### Transverse speed of sound and elastic constant C13 of crystals of three elements

The transverse speed of sound and elastic constant C13 of 9 crystals of three elements were calculated with SevenNet 0.13.0 at the SevenNet-l3i5 level and are collected in the table. The mean atomic mass is not a calculated result but follows from the formula.

```
crystal,transverse speed of sound (km/s),C13 (GPa),mean atomic mass (u)
Ta2MnFe (P4/mmm),1.53,194.8,118.17
Ti3NbN4 (P4/mmm),4.40,184.6,36.57
Al2Ni9Ge (P4/mmm),3.05,164.8,54.57
Ta2Al3Co (R-3m),2.85,113.2,83.63
Cu3AuO2 (R-3m),0.59,96.6,69.93
FeCo4Ni3 (P-6m2),2.88,96.0,58.46
InAlN2 (P3m1),3.61,82.9,42.45
AlInS3 (R32),2.70,53.2,47.60
Si5Ge6Sn (P3m1),2.68,41.8,57.91
```

On the whole, the mean atomic mass is lower where the transverse speed of sound is higher. Not every pair fits. Ta2Al3Co has a transverse speed of sound of 2.85 km/s and Si5Ge6Sn one of 2.68 km/s, yet the mean atomic mass of Ta2Al3Co (83.63 u) is higher than that of Si5Ge6Sn (57.91 u). The highest transverse speed of sound belongs to Ti3NbN4 (4.40 km/s), the lowest transverse speed of sound to Cu3AuO2 (0.59 km/s).